We calculated the band gap and mean nearest-neighbour distance for 11 single layers, using PBE in the unnamed plane-wave code, and collected the results in the table that follows.

| crystal | band gap (eV) | mean nearest-neighbour distance (Å) |
|---|---|---|
| PbF4 | 2.586 | 2.065 |
| ZrTiSe4 | 0.000 | 2.606 |
| HfTaSe4 | 0.000 | 2.630 |
| BiAs3Te4Se2 | 0.583 | 2.833 |
| Nb2InBiSe4S4 | 0.424 | 2.507 |
| HfVSiGeTe8 | 0.386 | 2.693 |
| CaBiS2F | 0.916 | 2.527 |
| GeSeS | 0.000 | 2.484 |
| Ge4TeSe4S3 | 0.000 | 2.502 |
| Ta3Se2S4 | 0.000 | 2.507 |
| BaCa3Bi4S8F4 | 0.720 | 2.529 |

If you run down the column, BiAs3Te4Se2 has the largest mean nearest-neighbour distance at 2.833 Å, and PbF4 has the smallest at 2.065 Å. If you try to line up the band gaps against the mean nearest-neighbour distances, no clear pattern comes out for these crystals.